Computed shear modulus and formation energy of selected crystals that contain rubidium

This table contains calculated values of shear modulus and formation energy for 6 crystals that contain rubidium. All calculations were done in CP2K using rev-vdW-DF2.

| crystal | structure | shear modulus (GPa) | formation energy (eV/atom) |
|---|---|---|---|
| Rb2Ca2BrCl5 | Cmmm | 14.0 | -2.418 |
| CsRbCd2Br6 | Fm-3m | 13.6 | -1.484 |
| CsRbPdIBr5 | Imm2 | 7.2 | -1.269 |
| Rb2Sr2I3Cl3 | Pmmm | 8.4 | -2.134 |
| Rb2Ge2I3Cl3 | Pmmm | 11.9 | -1.259 |
| CsRbNaScF6 | P4/nmm | 25.4 | -3.431 |

The highest shear modulus in the table is that of CsRbNaScF6, 25.4 GPa, and the lowest is that of CsRbPdIBr5, 7.2 GPa. For most crystals in the table, a higher shear modulus corresponds to a lower formation energy. CsRbCd2Br6 has a higher shear modulus than Rb2Sr2I3Cl3 (13.6 GPa against 8.4 GPa), but its formation energy is higher (-1.484 eV/atom against -2.134 eV/atom). Averaged over the 3 crystals that contain iodine, the shear modulus is 9.2 GPa, compared with 17.7 GPa for the remaining crystals.